We use the unnamed code to calculate, with r2SCAN+rVV10, the volume per atom and band gap of 9 crystals that contain oxygen. The table collects the results. We obtain the mean atomic mass from the formula alone, not from the calculations.

| crystal | mean atomic mass (u) | volume per atom (Å³) | band gap (eV) |
|---|---|---|---|
| Pb4Bi2O (I4/mmm) | 180 | 28.87 | 0.0 |
| SnPb3O4 (I4mm) | 101 | 19.17 | 1.0 |
| HfO2 (P2_1/c) | 70 | 11.42 | 4.6 |
| Nb3SnPb2O9 (P-3m1) | 64 | 13.22 | 0.0 |
| Lu4ScAl2GaO12 (R3) | 53 | 11.40 | 4.3 |
| TiTaO4 (I4_1md) | 49 | 11.25 | 0.0 |
| Sr2LiReO6 (Fm-3m) | 46 | 11.91 | 2.1 |
| Cd2SiGeO6 (R3) | 42 | 10.73 | 2.8 |
| SrVO3 (cubic perovskite) | 37 | 11.24 | 0.0 |

Here the band gap gives no clear guide to the volume per atom.